# Calculated density of states near the Fermi level, density, Fermi velocity and volume per atom for crystals that contain zirconium

Below are 7 crystals that contain zirconium. For each one, the table shows the density of states near the Fermi level, density, Fermi velocity and volume per atom that come out of our PBE calculations in GPAW.

```
crystal   structure  DOS within 0.2 eV of the Fermi level (states/eV per atom)  density (g/cm³)  mean Fermi velocity (×10⁵ m/s)  volume per atom (Å³)
ZrRu3    Cu3Au type                                                        1.1             10.6                             4.5                15.445
ZrMoS2         Pmm2                                                        0.6              6.5                             4.0                16.094
ZrCu2Ag     Heusler                                                        0.8              8.5                             4.0                15.880
ZrHf      CsCl type                                                        1.8             10.0                             3.7                22.499
ZrNiGe2        Immm                                                        0.6              7.2                             4.1                17.105
CaZrBi2        R-3m                                                        0.3              7.5                             5.5                30.242
ZrVC2          R-3m                                                        0.5              6.3                             3.9                10.938
```

- The density runs from 6.3 g/cm³ for ZrVC2 up to 10.6 g/cm³ for ZrRu3.
- If we compare any two crystals, the one with the higher density of states near the Fermi level most often has the higher density as well.
- One exception shows up with ZrMoS2 and CaZrBi2: ZrMoS2 has the higher density of states near the Fermi level (0.6 states/eV per atom against 0.3 states/eV per atom), and still its density is lower, 6.5 g/cm³ against 7.5 g/cm³.

Keep in mind that PBE usually makes volumes slightly too large and densities slightly too small.